# Calculated volume per atom and density of crystals that contain sulfur

We calculated the volume per atom and density for 9 crystals that contain sulfur and collected the results in the table below. The method was PET-MAD-S 1.6+D3(BJ), and the program was UPET 0.3.1. The column with the mean atomic mass was taken from the formulas, not from the calculations.

| crystal | structure | volume per atom (Å³) | density (g/cm³) | mean atomic mass (u) |
|---|---|---|---|---|
| ZrHfSe2S2 | Cm | 23.9 | 5.7 | 82 |
| GeSnSe2S2 | P3m1 | 22.8 | 5.0 | 69 |
| Hf2TiSe3S3 | Cm | 22.6 | 6.0 | 82 |
| Be3Cd3Se5S | P3m1 | 21.8 | 5.0 | 66 |
| AgGaS2 | I-42d | 21.2 | 4.7 | 60 |
| ReSeS | P-1 | 19.6 | 8.4 | 99 |
| Mo2SeS3 | P3m1 | 18.5 | 5.5 | 61 |
| MgNb2S4 | Pnnm | 17.8 | 4.5 | 48 |
| ZnS | rock salt | 15.9 | 5.1 | 49 |

Next we compared the mean atomic mass with the volume per atom. Crystals with a higher mean atomic mass mostly had a larger volume per atom as well, though not in every case. The trend breaks for ReSeS and GeSnSe2S2. Although the mean atomic mass of ReSeS is higher (99 u, compared with 69 u for GeSnSe2S2), the volume per atom of ReSeS is smaller (19.6 Å³, compared with 22.8 Å³). The 6 crystals that contain selenium had a mean volume per atom of 21.5 Å³. For the other crystals the mean was 18.3 Å³. The largest volume per atom in the table belonged to ZrHfSe2S2, with 23.9 Å³, and the smallest to ZnS, with 15.9 Å³.